Below you'll find the change in volume per atom and substitution energy of 15 phosphorus-doped crystals. Everything was calculated in the unnamed plane-wave code at the r2SCAN+D3(BJ) level.

| crystal | crystal structure | defect | change in volume (%) | substitution energy (eV) |
|---|---|---|---|---|
| ZrHfTiS6 | P3m1 | P-doped, cell of 36 atoms | -1.10 | 2.953 |
| Ta2W2TeS7 | P3m1 | P-doped, cell of 36 atoms | -0.12 | 2.266 |
| SnSeS | P3m1 | P-doped, cell of 36 atoms | -0.69 | 2.168 |
| GeO2 | P4_2/mnm | P-doped, cell of 48 atoms | 0.28 | 1.946 |
| NbWMo2S8 | Pm | P-doped, cell of 36 atoms | -0.53 | 1.936 |
| Bi2Te2S | R-3m | P-doped, cell of 35 atoms | -2.17 | 1.628 |
| GaInN2 | Cm | P-doped, cell of 36 atoms | 3.31 | 1.560 |
| Mo4Te3S5 | P3m1 | P-doped, cell of 48 atoms | -0.35 | 1.543 |
| In3Se4 | R-3m | P-doped, cell of 28 atoms | -0.27 | 1.360 |
| TiMo3Te2Se6 | Imm2 | P-doped, cell of 24 atoms | -0.14 | 1.194 |
| Bi2Sb4Te9 | Cm | P-doped, cell of 30 atoms | -2.23 | 1.165 |
| TiS | WC type | P-doped, cell of 54 atoms | 0.18 | 1.107 |
| Ga4Te3Se | P-3m1 | P-doped, cell of 48 atoms | -2.03 | 0.799 |
| SbAs3Te6 | P2_1/m | P-doped, cell of 40 atoms | -0.21 | 0.420 |
| HfSiC2 | P3m1 | P-doped, cell of 36 atoms | 2.95 | -0.747 |

The range of change in volume per atom runs from -2.23 % for P-doped Bi2Sb4Te9 up to 3.31 % for P-doped GaInN2. Sorting by substitution energy doesn't put change in volume per atom in any recognisable order here. With substitution energy at 1.560 eV and 1.543 eV, P-doped GaInN2 and P-doped Mo4Te3S5 are practically twins there, but not in change in volume per atom, where they have 3.31 % and -0.35 %. If you split off the 7 crystals that contain tellurium, their average change in volume per atom is -1.04 %, compared with 0.52 % for the others.

The defects here are neutral, and their energies are for atoms exchanged with the pure elements.